Crystals that contain copper: volume per atom and net spin moment per atom

The table lists volume per atom and net spin moment per atom for 9 crystals that contain copper, calculated with r2SCAN in VASP 6.6.1.

| crystal | structure | volume per atom (Å³) | net moment per atom (μB) |
|---|---|---|---|
| K3NaCuCl6 | R-3m | 28.076 | 0.09 |
| Rb2CuBr2Cl2 | Cmce | 30.564 | 0.14 |
| Ti3Al2Ni2Cu3 | Amm2 | 13.452 | 0.17 |
| TiAlCu2 | P4/mmm | 13.559 | 0.24 |
| CoCu5 | P4/mmm | 11.405 | 0.30 |
| VCuBr2F | P2/m | 20.450 | 0.60 |
| VMnCuF6 | P4_2nm | 12.424 | 0.80 |
| Co4Ni5Cu3 | Pmm2 | 10.938 | 0.90 |
| Fe4NiCu2Pt | Amm2 | 12.212 | 1.58 |

The data show a tendency for volume per atom to decrease as net spin moment per atom increases: entries with a larger net spin moment per atom mostly have a smaller volume per atom. VCuBr2F and Ti3Al2Ni2Cu3 do not follow this tendency. VCuBr2F has the larger net spin moment per atom (0.60 μB against 0.17 μB), but its volume per atom is larger (20.450 Å³ against 13.452 Å³). Fe4NiCu2Pt has the largest net spin moment per atom, at 1.58 μB. K3NaCuCl6 has the smallest, at 0.09 μB. Of the crystals listed, 3 contain nickel. Their mean net spin moment per atom is 0.88 μB, against 0.36 μB for the others.